### Table of volume per atom and density of states near the Fermi level, crystals of space group Pm

The table gives volume per atom and density of states near the Fermi level of 13 crystals of space group Pm. These are calculated values, obtained with PBE in GPAW.

```
crystal     volume per atom (Å³)  DOS within 0.2 eV of the Fermi level (states/eV per atom)
Fe3CoB4                     7.97                                                      0.691
NiPtIr2Si4                 14.26                                                      0.242
HfCoPt2Si4                 15.47                                                      0.373
ZrNb3Si4                   16.04                                                      0.563
ZrHfCoP                    16.49                                                      0.777
Nb2InCoS2                  16.64                                                      0.538
PdPt3Ge4                   16.78                                                      0.271
Zr3MoSi4                   16.79                                                      0.570
AgB3P3                     16.97                                                      0.179
Si5Ge2C                    18.53                                                      0.121
Cd3HgPd3Sn                 19.01                                                      0.327
ZnCu3Se3S                  20.75                                                      0.752
Zn2SnPb                    22.95                                                      0.399
```

- No clear link between the density of states near the Fermi level and the volume per atom appears in these results.
- Grouped by whether they contain zirconium: mean density of states near the Fermi level is 0.637 states/eV per atom for the 3 that do and 0.389 states/eV per atom for those that do not.
- The density of states near the Fermi level of ZrHfCoP is the highest in the set (0.777 states/eV per atom). The density of states near the Fermi level of Si5Ge2C is the lowest (0.121 states/eV per atom).